## Computed bulk modulus, elastic constant C44, Debye temperature and elastic constant C11 across crystals of three elements

The bulk modulus, elastic constant C44, Debye temperature and elastic constant C11 of 14 crystals of three elements follow, all computed in MACE with MACE-MPA-0.

| crystal | bulk modulus (GPa) | C44 (GPa) | elastic Debye temperature (K) | C11 (GPa) |
|---|---|---|---|---|
| Li6NiCl8 (Fm-3m) | 32 | 20 | 348.2 | 51.96 |
| Ta2FeRu (P4/mmm) | 229 | 79 | 290.8 | 306.47 |
| IrMoSi (half-Heusler) | 269 | 88 | 361.3 | 359.24 |
| GaInSb2 (P-4m2) | 45 | 29 | 204.7 | 78.92 |
| Cr2FeTe4 (spinel) | 42 | 22 | 196.4 | 61.79 |
| GaAgSe2 (I-42d) | 46 | 21 | 193.5 | 63.93 |
| Al3NiCu2 (P-3m1) | 142 | 38 | 387.5 | 232.23 |
| Fe2Ni3Pt3 (P4mm) | 224 | 124 | 374.9 | 318.47 |
| TaVC (P-3m1) | 270 | 83 | 462.7 | 460.21 |
| CoAgSn2 (P-3m1) | 75 | 39 | 243.1 | 112.22 |
| FeCo3Pt4 (P-4m2) | 237 | 116 | 345.1 | 317.38 |
| HfNbN (P3m1) | 207 | 51 | 375.1 | 379.51 |
| TiNbC2 (P-3m1) | 259 | 108 | 648.7 | 401.61 |
| Ag3SbO4 (P-43n) | 72 | 5 | 151.9 | 93.83 |

- The highest elastic constant C44 belongs to Fe2Ni3Pt3 (124 GPa), the lowest to Ag3SbO4 (5 GPa).
- Sorting by elastic constant C44 roughly sorts by bulk modulus too: the higher the elastic constant C44, the higher the bulk modulus, on the whole.
- Not every pair follows the rule. The elastic constant C44 of Fe2Ni3Pt3 is higher than that of TaVC, 124 GPa against 83 GPa, yet its bulk modulus, 224 GPa, is lower than that of TaVC, 270 GPa.
- Compare also Cr2FeTe4 with Ag3SbO4: the higher elastic constant C44 belongs to Cr2FeTe4 at 22 GPa, against 5 GPa for Ag3SbO4, yet Cr2FeTe4 has the lower bulk modulus, 42 GPa against 72 GPa.
- The mean elastic constant C44 is 22 GPa for the 3 crystals that contain silver and 69 GPa for all others.